# Debye temperature and Young's modulus of crystals that contain arsenic

For 15 crystals that contain arsenic, the Debye temperature and Young's modulus were obtained from SevenNet-0 calculations carried out in SevenNet, and the results are compiled below.

\begin{tabular}{lrrr}
\hline
crystal & structure & elastic Debye temperature (K) & Young's modulus (GPa) \\
\hline
Ge3As4 & P6\_3 & 108 & 11.8 \\
CaMgAsBr & Pmm2 & 201 & 27.7 \\
In3SbAsN & P3m1 & 149 & 28.2 \\
MgZnSn2As4 & Ama2 & 191 & 38.1 \\
Zn2SiSnAs4 & Ama2 & 195 & 38.4 \\
AlGa2SbAs2 & Imm2 & 241 & 56.4 \\
GaInAsN & P3m1 & 250 & 62.8 \\
AlIn2As2P & I-4m2 & 263 & 66.6 \\
Ga4SbAsP2 & P-42m & 270 & 67.3 \\
NaFeAsO4 & Pnma & 361 & 68.4 \\
Al3CuAs2Se2 & P-4m2 & 303 & 72.2 \\
Ga6SbAsP4 & Cm & 292 & 73.2 \\
Mg3AsP & Cmme & 400 & 77.2 \\
Al5AsP2N2 & R3m & 437 & 89.2 \\
AlBAsN & P3m1 & 491 & 130.8 \\
\hline
\end{tabular}

As a general tendency, crystals whose Young's modulus is higher also have a higher Debye temperature. One counterexample is found in MgZnSn2As4, whose Young's modulus is higher than that of CaMgAsBr (38.1 GPa against 27.7 GPa) while its Debye temperature is lower (191 K against 201 K). The mean Young's modulus is 83.0 GPa for the 5 members that contain aluminium and 49.3 GPa for the remainder of the set.